For this exercise I calculated the defect formation energy and maximum shift of a host atom of 10 oxygen interstitials with SevenNet-0, running SevenNet 0.13.0, and collected the results in the table below.

```
crystal     crystal structure                                                                     defect  defect formation energy (eV)  max. shift of a host atom (Å)
TaN                     P-62m                                           O interstitial, cell of 37 atoms                          −2.1                            0.1
Hf3TaNb2C6              P-3m1                                           O interstitial, cell of 37 atoms                          −0.3                            0.4
ScGaN2                     Cm  O interstitial, +1% biaxial strain in the (11-20) plane, cell of 33 atoms                          −0.3                            0.6
Cu                        fcc                                           O interstitial, cell of 28 atoms                           0.3                            0.1
Ba2TiPbO6                P4mm                                           O interstitial, cell of 31 atoms                           0.8                            0.8
Al3Ga2InN6                 Cm                                           O interstitial, cell of 37 atoms                           1.3                            0.6
Ir                        fcc                                           O interstitial, cell of 28 atoms                           1.5                            0.2
Zn3CdSn2O8                 Pm                                           O interstitial, cell of 29 atoms                           1.5                            0.6
ZrHfO4                 I4_1/a                                           O interstitial, cell of 25 atoms                           1.9                            0.8
GeO2                   P3_221                                           O interstitial, cell of 28 atoms                           2.0                            0.9
```

Of all entries, the O interstitial in GeO2 has the highest defect formation energy, at 2.0 eV, and the O interstitial in TaN the lowest, at −2.1 eV. On the whole, maximum shift of a host atom rises with defect formation energy in this table, though not in every case. Not every pair fits. The maximum shift of a host atom of the O interstitial in Ir is smaller than that of the O interstitial in ScGaN2 (0.2 Å against 0.6 Å), although the defect formation energy of the O interstitial in Ir is higher (1.5 eV against −0.3 eV). Another pair that breaks the pattern is the O interstitial in Zn3CdSn2O8 and the O interstitial in Ba2TiPbO6. Of the two, the O interstitial in Zn3CdSn2O8 has the higher defect formation energy (1.5 eV against 0.8 eV), but its maximum shift of a host atom of 0.6 Å is smaller than the 0.8 Å found for the O interstitial in Ba2TiPbO6. I split the table into the 4 crystals that contain oxygen and the remaining ones. Their mean defect formation energies are 1.6 eV and 0.1 eV. Each defect is neutral, and its energy counts atoms as exchanged with the pure elements.